Below are the density of states near the Fermi level and work function of 6 films with (10-11) faces that contain boron. All values come from PBEsol calculations run in CP2K.

```
crystal                              film  DOS within 0.2 eV of the Fermi level (states/eV per atom)  work function (eV)
Mg3Au2B10(10-11)  11 Å, Au at the surface                                                       0.17                 4.7
HfB2(10-11)       15 Å, Hf at the surface                                                       0.18                 4.6
Mg3Al2B10(10-11)  11 Å, Al at the surface                                                       0.24                 4.4
Zr2Hf5B14(10-11)  15 Å, Zr at the surface                                                       0.18                 4.3
Mg3Sc2B10(10-11)  11 Å, Sc at the surface                                                       0.24                 3.7
MgB2(10-11)       11 Å, Mg at the surface                                                       0.27                 3.6
```

The density of states near the Fermi level ranges from 0.17 states/eV per atom for Mg3Au2B10(10-11) to 0.27 states/eV per atom for MgB2(10-11). There is an inverse tendency: where the density of states near the Fermi level is higher, the work function is usually smaller. One exception is Mg3Al2B10(10-11) compared with Zr2Hf5B14(10-11). Its density of states near the Fermi level of 0.24 states/eV per atom exceeds the 0.18 states/eV per atom of Zr2Hf5B14(10-11), while its work function of 4.4 eV is larger than the 4.3 eV of Zr2Hf5B14(10-11).